We calculate the transverse speed of sound and refractive index of 12 crystals of space group Cmm2. We use PBEsol and run the calculations in VASP. The table below shows the results.

\begin{tabular}{lrr}
\hline
crystal & transverse speed of sound (km/s) & long-wavelength refractive index \\
\hline
Si2GeSnO8 & 5.111 & 1.998 \\
SiGeSn2O8 & 4.322 & 2.082 \\
HfSiSn2O8 & 3.940 & 2.104 \\
Hf2SiGeO8 & 4.035 & 2.131 \\
HfGe2SnO8 & 3.895 & 2.149 \\
Hf2GeSnO8 & 3.604 & 2.159 \\
Zr2GeSnO8 & 4.073 & 2.215 \\
Mg3CdSe2S2 & 2.191 & 2.223 \\
Mg2ZnCdSe2S2 & 2.199 & 2.348 \\
Mg3HgSe2S2 & 1.963 & 2.377 \\
NbAg3Te2S2 & 1.617 & 2.610 \\
Zn3PbSe2S2 & 1.581 & 2.887 \\
\hline
\end{tabular}

As a rule, a higher transverse speed of sound comes with a lower refractive index. The rule is a tendency, not a law. HfSiSn2O8 has a transverse speed of sound of 3.940 km/s and a refractive index of 2.104. Zr2GeSnO8 has a higher transverse speed of sound, 4.073 km/s. Its refractive index, 2.215, is nonetheless higher. This pair goes against the trend. Group the crystals. Those that contain sulfur (5 of them) average 2.489 in refractive index. The remaining ones average 2.120.